10 crystals that contain nitrogen with their volume per atom, density and band gap, calculated with revPBE+D3(BJ) in CP2K. Mean atomic mass: from the formula, not from the calculations.

```
crystal	structure	volume per atom (Å³)	density (g/cm³)	band gap (eV)	mean atomic mass (u)
Ge3N4	Fd-3m	10.019	6.5	2.1	39.13
In2AsN	P-4m2	21.456	6.2	0.0	79.64
ZnGeN2	P3m1	11.632	5.9	0.0	41.51
Ga2AsN	P-4m2	16.491	5.7	0.0	57.09
Al3GaAs2N2	Fmm2	15.546	4.4	0.0	41.07
Si2GeN4	Cc	10.042	4.4	3.6	26.40
AlN	WC type	8.553	4.0	0.2	20.49
Al2AsN	P-4m2	15.169	3.9	0.0	35.72
Si3N4	P6_3/m	10.292	3.2	4.3	20.04
AlB2P2N	Imm2	11.096	3.1	0.0	20.76
```

Crystals with a higher mean atomic mass mostly have a larger volume per atom. An exception is Ge3N4: its mean atomic mass is higher than that of AlB2P2N (39.13 u against 20.76 u), yet its volume per atom is smaller (10.019 Å³ against 11.096 Å³). Volume per atom is largest for In2AsN (21.456 Å³) and smallest for AlN (8.553 Å³). With one element replaced down its group (Al2AsN 15.169 Å³, Ga2AsN 16.491 Å³, In2AsN 21.456 Å³), volume per atom goes up at each step.